For 6 point defects in crystals that contain oxygen, the outward shift of the neighbours, maximum atomic spin moment and maximum shift of a host atom were calculated with PBEsol using VASP, and the results are collected in the table below.

\begin{tabular}{lrrrrr}
\hline
crystal & crystal structure & defect & mean outward shift of neighbours (Å) & max. spin moment of an atom (μB) & max. shift of a host atom (Å) \\
\hline
AlGaO3 & Cm & Ga vacancy (4-fold site), cell of 29 atoms & 0.01 & 0.608 & 0.1 \\
MgGeO3 & Cmcm & Mg vacancy, cell of 29 atoms & 0.06 & 0.306 & 0.2 \\
Al2SiO5 & Cmcm & Al vacancy, cell of 47 atoms & 0.15 & 0.506 & 0.2 \\
GeSnO4 & Cmmm & Ge vacancy, cell of 23 atoms & 0.14 & 0.472 & 0.2 \\
InCuO2 & R-3m & In vacancy, cell of 27 atoms & 0.25 & 0.260 & 0.3 \\
LiBO2 & P2\_1/c & Li vacancy, cell of 31 atoms & 0.11 & 0.249 & 0.3 \\
\hline
\end{tabular}

On the whole, the maximum shift of a host atom is smaller where the maximum atomic spin moment is larger. Of the crystals in the table, the Ga vacancy in AlGaO3 has the largest maximum atomic spin moment (0.608 μB) and the Li vacancy in LiBO2 the smallest maximum atomic spin moment (0.249 μB).